# Computed band gap and volume per atom of crystals with the half-Heusler structure

We run MS0 calculations in VASP on 7 crystals with the half-Heusler structure and collect their band gap and volume per atom in the table below.

```
crystal,band gap (eV),volume per atom (Å³)
MgCdGe,0.0,21.97
HfIrAs,0.0,18.46
ZrIrAs,0.4,18.84
HfInAu,0.5,21.63
TiInAu,0.5,20.42
ZrInAu,0.6,22.17
TiIrAs,0.8,16.95
```

The volume per atom runs from 16.95 Å³ for TiIrAs up to 22.17 Å³ for ZrInAu. Volume per atom goes up and down with no clear relation to band gap in these crystals. Look at TiInAu 20.42 Å³, ZrInAu 22.17 Å³, HfInAu 21.63 Å³. Only one element changes, down a group, yet the volume per atom doesn't keep going the same way. Averaging the volume per atom over the 3 crystals that contain iridium gives 18.08 Å³. Over the remaining crystals it gives 21.55 Å³.